Calculated effective electron mass and lattice parameter a for crystals of space group Pmn2_1

The 17 crystals of space group Pmn2_1 in this table are compared by effective electron mass and lattice parameter a. The calculations used rev-vdW-DF2 and were run in VASP 6.6.1.

```
crystal,electron mass (mₑ),a (Å)
PbSnS2,0.20,4.1240
WMoO6,0.77,3.7386
GeSnPCl,0.45,3.9301
BiSbS2I2,0.33,4.1239
Sn2AsBr,0.22,4.1807
ZnSnTe2,0.14,4.3408
GeO,0.44,3.0177
W2TeS3,0.44,3.2550
Ge2NF,0.25,3.1802
Ge2NCl,0.43,3.3612
Sn2PF,0.21,3.8967
SnO,0.34,3.3652
SnPbTeS,0.22,4.3315
Ge2PBr,0.37,3.7656
Ge2BrN,0.30,3.4644
Sn2SeS,0.17,4.1084
Pb2TeSe,0.14,4.4889
```

The lattice parameter a hardly differs between WMoO6 and Ge2PBr, 3.7386 Å against 3.7656 Å, whereas the effective electron mass differs clearly, 0.77 mₑ against 0.37 mₑ. In most of the table, where the lattice parameter a is larger, the effective electron mass is smaller. Compare GeSnPCl (lattice parameter a 3.9301 Å, effective electron mass 0.45 mₑ) with Ge2NF (lattice parameter a 3.1802 Å, effective electron mass 0.25 mₑ). The lattice parameter a is larger for GeSnPCl, but the effective electron mass is larger, contrary to the tendency. Of the crystals in the table, 3 contain oxygen. Their mean effective electron mass is 0.52 mₑ, against 0.28 mₑ for the remaining crystals.